## Point defects in crystals that contain antimony: defect formation energy and outward shift of the neighbours

This table gives the defect formation energy and outward shift of the neighbours of 8 point defects in crystals that contain antimony. The figures were calculated, using SevenNet-l3i5+D3(BJ) within SevenNet.

| crystal | crystal structure | defect | defect formation energy (eV) | mean outward shift of neighbours (Å) |
|---|---|---|---|---|
| SbSeI | Pnma | I-on-Se antisite, cell of 36 atoms | 0.0 | 0.2 |
| Al3SbAsP | Cm | P-on-Sb antisite, cell of 36 atoms | −1.0 | −0.2 |
| BiSbTe2Se | Cm | Sb vacancy (next to 4 Se and 2 Te), cell of 29 atoms | 1.2 | 0.1 |
| AlInSbAs | R3m | In vacancy, cell of 27 atoms | 1.6 | −0.4 |
| Sb4Se3S3 | P2_1/m | Sb vacancy (next to 5 S and 1 Se), cell of 39 atoms | 1.8 | 0.1 |
| BiSb3Te3Se3 | R3m | Bi-on-Se antisite (next to 3 Bi and 3 Sb), cell of 30 atoms | 1.4 | 0.1 |
| Ga3SbAs2 | Imm2 | As-on-Sb antisite, cell of 30 atoms | −0.5 | −0.1 |
| Sb4Te3Se3 | C2/m | Te vacancy (6-fold site), cell of 29 atoms | 1.1 | −0.2 |

We find no clear pattern linking the outward shift of the neighbours to the defect formation energy in this set. Averaged over the 5 crystals that contain selenium, the defect formation energy is 1.1 eV. For the remaining crystals it is 0.0 eV.